Below are 17 films with (11-20) faces with their electron affinity, minimum direct gap and ionisation energy. Each value was computed in VASP 6.6.1 at the PBEsol+D3(BJ) level. The crystal structures were relaxed beforehand with PBEsol.

| crystal | crystal structure | film | electron affinity (eV) | minimum direct gap (eV) | ionisation energy (eV) |
|---|---|---|---|---|---|
| ZnS(11-20) | R3m | 7.6 Å | 3.522 | 2.628 | 6.151 |
| MgZnSe2(11-20) | R3m | 6.1 Å | 3.554 | 2.269 | 5.822 |
| Zn2TeS(11-20) | P3m1 | 6.1 Å | 3.534 | 2.214 | 5.635 |
| Cd2AsBr(11-20) | P3m1 | 4.4 Å | 3.678 | 2.185 | 5.586 |
| AlGaInP3(11-20) | P3m1 | 7.9 Å | 4.191 | 1.535 | 5.459 |
| ZnSiN2(11-20) | P3m1 | 7.6 Å | 4.145 | 1.090 | 5.235 |
| HgCdTe2(11-20) | P3m1 | 9.2 Å | 4.039 | 1.171 | 5.210 |
| AgBiS2(11-20) | R-3m | 6.2 Å | 4.501 | 0.699 | 5.199 |
| AlBN2(11-20) | P3m1 | 7.1 Å | 2.537 | 2.499 | 5.008 |
| In2AsN(11-20) | P3m1 | 7.7 Å | 4.550 | 0.482 | 4.933 |
| InBAsP(11-20) | P3m1 | 7.4 Å | 4.182 | 1.055 | 4.882 |
| Al3InSb3As(11-20) | R3m | 17.3 Å | 4.267 | 0.445 | 4.712 |
| GaBSb2(11-20) | R3m | 8.0 Å | 4.402 | 0.652 | 4.670 |
| GeSn(11-20) | P3m1 | 6.5 Å, H-capped | 3.753 | 1.141 | 4.643 |
| Na2Li2TeSe(11-20) | R3m | 7.1 Å | 2.423 | 2.211 | 4.634 |
| GaInBiAs(11-20) | R3m | 11.0 Å | 4.084 | 0.315 | 4.400 |
| K4TeSe(11-20) | R-3m | 8.3 Å | 2.067 | 1.727 | 3.795 |

A larger minimum direct gap usually goes with a smaller electron affinity in this table. The trend fails for MgZnSe2(11-20) against K4TeSe(11-20). Minimum direct gap: 2.269 eV and 1.727 eV. Electron affinity: 3.554 eV and 2.067 eV. The electron affinity of MgZnSe2(11-20) is larger despite the larger minimum direct gap. AgBiS2(11-20) and GaInBiAs(11-20) are another exception. AgBiS2(11-20) has the larger minimum direct gap, 0.699 eV against 0.315 eV. Yet its electron affinity is larger, 4.501 eV against 4.084 eV. Top of the range in minimum direct gap: ZnS(11-20), 2.628 eV. Bottom: GaInBiAs(11-20), 0.315 eV.